Given: the distance to the site's neighbours, change in volume per atom and substitution energy of 7 scandium-doped crystals, as calculated with PBE+D3(BJ) in VASP 6.6.1.

```
crystal     crystal structure                      defect  mean distance to neighbours (Å)  change in volume (%)  substitution energy (eV)
MoS2                 P6_3/mmc  Sc-doped, cell of 24 atoms                            2.479                 2.090                      0.71
WMoS4                   P-6m2  Sc-doped, cell of 24 atoms                            2.480                 2.139                      0.39
VMoS4                   P-6m2  Sc-doped, cell of 24 atoms                            2.479                 2.753                     −0.10
W2Mo2Se5S3               P3m1  Sc-doped, cell of 36 atoms                            2.599                 1.335                     −0.15
TaMoSe2S2                P3m1  Sc-doped, cell of 24 atoms                            2.577                 1.381                     −0.45
TaSn2Se6                P-3m1  Sc-doped, cell of 36 atoms                            2.676                −0.955                     −2.55
BiSb3Te6                   Cm  Sc-doped, cell of 30 atoms                            2.948                −0.409                     −2.59
```

Where the change in volume per atom is larger, the distance to the site's neighbours tends to be smaller. An exception: Sc-doped WMoS4 has a larger change in volume per atom than Sc-doped MoS2 (2.139 % against 2.090 %), and still its distance to the site's neighbours of 2.480 Å is larger than that of Sc-doped MoS2, 2.479 Å. Sc-doped VMoS4 has the largest change in volume per atom in the table, 2.753 %. Sc-doped TaSn2Se6 has the smallest change in volume per atom, −0.955 %.

Neutral defects only, with energies for exchange of atoms with the pure elements.